# Table of formation energy and minimum direct gap for crystals that contain oxygen

Calculations with PBE in VASP 6.6.1 yield the formation energy and minimum direct gap for 7 crystals that contain oxygen. These values make up the table. The mean atomic mass in the table comes from the chemical formula, not from the calculations.

```
crystal            mean atomic mass (u)  formation energy (eV/atom)  minimum direct gap (eV)
KBa4Bi3O (I4/mcm)                136.82                       -1.27                     0.85
VSn2SbO6 (Amm2)                   50.61                       -1.59                     1.27
K3Cr2CuO8 (P-3m1)                 29.49                       -1.82                     1.17
TaTlO4 (Cmc2_1)                   74.89                       -1.91                     0.99
Mg4SiGeO8 (I-4)                   23.28                       -2.55                     3.59
Ca3Ti2SnO9 (Cm)                   31.91                       -2.79                     2.96
LuTaSi2O8 (I-4)                   45.01                       -2.93                     3.49
```

The minimum direct gap is largest for Mg4SiGeO8 (3.59 eV). It is smallest for KBa4Bi3O (0.85 eV). Where the minimum direct gap is larger, the mean atomic mass is usually lower. The tendency does not hold for LuTaSi2O8 and K3Cr2CuO8. Although the minimum direct gap is larger for LuTaSi2O8, at 3.49 eV compared with 1.17 eV, its mean atomic mass of 45.01 u is higher than the 29.49 u of K3Cr2CuO8.